# Calculated formation energy and volume per atom of crystals of four elements

The table below lists the formation energy and volume per atom of 9 crystals of four elements, calculated with PBEsol in VASP. The column with the mean atomic mass is derived from the formula and not from any calculation.

| crystal | formation energy (eV/atom) | volume per atom (Å³) | mean atomic mass (u) |
|---|---|---|---|
| TiVMoSi6 (P2) | -0.616 | 13.17 | 40 |
| Y3AlInN5 (Imm2) | -1.207 | 12.97 | 48 |
| Nb4Zn3In6Si3 (Pmm2) | -0.056 | 17.38 | 84 |
| MgCd2Te2Se (P3m1) | -0.602 | 31.64 | 97 |
| TaRuCN (R3m) | -0.378 | 10.59 | 77 |
| MnAlNiIr (Pmmm) | -0.432 | 12.76 | 83 |
| Li3Ag3BrF5 (P3m1) | -1.746 | 12.23 | 43 |
| GaCoCuSb (Pmc2_1) | -0.074 | 15.14 | 78 |
| Al4GaIn5Sb10 (Pm) | -0.073 | 31.80 | 98 |

Among these crystals, Nb4Zn3In6Si3 has the highest formation energy, at -0.056 eV/atom, and Li3Ag3BrF5 the lowest, at -1.746 eV/atom. The formation energy and the mean atomic mass tend to rise together: where the formation energy is higher, the mean atomic mass is mostly higher too. GaCoCuSb and MgCd2Te2Se run against this tendency. GaCoCuSb has the higher formation energy of the two (-0.074 eV/atom and -0.602 eV/atom), while its mean atomic mass is lower (78 u and 97 u).

These calculations leave open whether every crystal listed can be made, and several exist only on paper.